The table lists minimum direct gap, volume per atom and formation energy for 10 crystals that contain molybdenum, calculated with rev-vdW-DF2 in VASP 6.6.1.

\begin{tabular}{lrrr}
\hline
crystal & minimum direct gap (eV) & volume per atom (Å³) & formation energy (eV/atom) \\
\hline
WMoO6 (P2\_1/m) & 1.97 & 12.74 & -2.15 \\
WMoO4 (P-6m2) & 1.28 & 11.53 & -2.07 \\
MoBr2O2 (Cc) & 1.09 & 22.52 & -1.53 \\
CdMoSeO6 (P-42\_1m) & 3.18 & 13.55 & -1.51 \\
Hg2MoO4 (C2/c) & 1.70 & 16.52 & -1.38 \\
WMo3Te2Se6 (P3m1) & 1.04 & 21.65 & -0.52 \\
WMo3Te3Se5 (P3m1) & 0.67 & 22.21 & -0.46 \\
W3MoTe2Se6 (P-6m2) & 0.57 & 21.71 & -0.44 \\
Mo2Te3Se (P2\_1/m) & 0.88 & 24.64 & -0.34 \\
WMoTe4 (P-3m1) & 0.91 & 25.42 & -0.15 \\
\hline
\end{tabular}

Minimum direct gap and formation energy tend to move in opposite directions: where minimum direct gap is larger, formation energy is usually lower. CdMoSeO6 and WMoO4 break the pattern. Minimum direct gap: 3.18 eV for CdMoSeO6, 1.28 eV for WMoO4. Formation energy: −1.51 eV/atom for CdMoSeO6, −2.07 eV/atom for WMoO4, so the formation energy of CdMoSeO6 is higher. Comparing Hg2MoO4 with MoBr2O2 gives a further exception. With 1.70 eV, the minimum direct gap of Hg2MoO4 is larger than the 1.09 eV of MoBr2O2, but the formation energy of Hg2MoO4 is higher: −1.38 eV/atom versus −1.53 eV/atom.